This section reports calculated values of the Fermi velocity, maximum atomic spin moment, Drude plasma energy and volume per atom for 10 crystals that contain cobalt. All calculations were carried out in VASP 6.6.1 at the PBE level.

| crystal | structure | mean Fermi velocity (×10⁵ m/s) | max. spin moment of an atom (μB) | Drude plasma energy (eV) | volume per atom (Å³) |
|---|---|---|---|---|---|
| CoPd | P4/mmm | 3.20 | 1.908 | 6.5 | 13.294 |
| CoNiPt2 | Cmmm | 2.96 | 1.928 | 6.4 | 13.453 |
| Co2PdPt | Cmmm | 3.15 | 1.906 | 6.2 | 13.386 |
| Co3Rh | P-6m2 | 3.18 | 1.782 | 5.9 | 11.913 |
| FeCo2Pt | Heusler | 2.37 | 2.817 | 5.9 | 12.654 |
| FeCo2Ni | R-3m | 2.56 | 2.445 | 5.9 | 11.101 |
| InCo2Cu | P3m1 | 2.88 | 1.808 | 5.5 | 14.315 |
| FeCoPt2 | I-4m2 | 2.81 | 2.957 | 5.0 | 13.746 |
| CoCu2Ru | Heusler | 2.53 | 1.773 | 4.3 | 12.457 |
| TiCoPtMo | F-43m | 1.99 | 0.410 | 3.9 | 14.210 |

The data suggest that Fermi velocity and Drude plasma energy are linked, in the sense that a higher Drude plasma energy is mostly found together with a higher Fermi velocity. The trend does not hold for all pairs. The Fermi velocity of FeCoPt2 is higher than that of FeCo2Pt (2.81 ×10⁵ m/s against 2.37 ×10⁵ m/s), but its Drude plasma energy is lower (5.0 eV against 5.9 eV). The crystals FeCo2Ni and CoCu2Ru have nearly the same Fermi velocity (2.56 ×10⁵ m/s and 2.53 ×10⁵ m/s) but clearly different values of Drude plasma energy (5.9 eV and 4.3 eV).